### Density, elastic constant C44 and shear modulus of crystals that contain aluminium

Calculations with MACE-MPA-0, run in MACE, provide the density, elastic constant C44 and shear modulus of the 11 crystals that contain aluminium listed below. Unlike the other columns, the mean atomic mass is determined by the formula alone and was not calculated.

```
crystal     structure  mean atomic mass (u)  density (g/cm³)  C44 (GPa)  shear modulus (GPa)
AlP              Pa-3                    29              2.5      41.00                40.90
Nb6AlSnC2       Fm-3m                    73              7.7      49.25                58.85
NbAlN2           R-3m                    37              6.3     148.96               152.61
ScAl        CsCl type                    36              3.1      84.65                54.36
AlGa6As3P4        R3m                    57              4.3      36.16                40.58
Al5Ni4Cu        P-6m2                    43              5.7      78.54                63.16
Al2AsPO8          I-4                    24              2.4      17.90                21.40
Al2Pt9Ge       P4/mmm                   157             17.1      87.43                73.12
AlIn3O6            R3                    47              6.5      71.91                75.54
ScAlGaBiO6         R3                    45              6.6      61.28                67.55
Al5Sb2As3         R3m                    60              3.9      25.43                28.48
```

Among the crystals in the table, NbAlN2 has the highest shear modulus, at 152.61 GPa, while Al2AsPO8 has the lowest, at 21.40 GPa. A higher elastic constant C44 is usually accompanied by a higher shear modulus in this table. An exception is ScAl compared with ScAlGaBiO6. Its elastic constant C44 is higher: 84.65 GPa versus 61.28 GPa. Its shear modulus is lower: 54.36 GPa versus 67.55 GPa. Splitting the table into the 3 crystals that contain arsenic and the remainder gives mean shear moduli of 30.15 GPa and 73.26 GPa, respectively.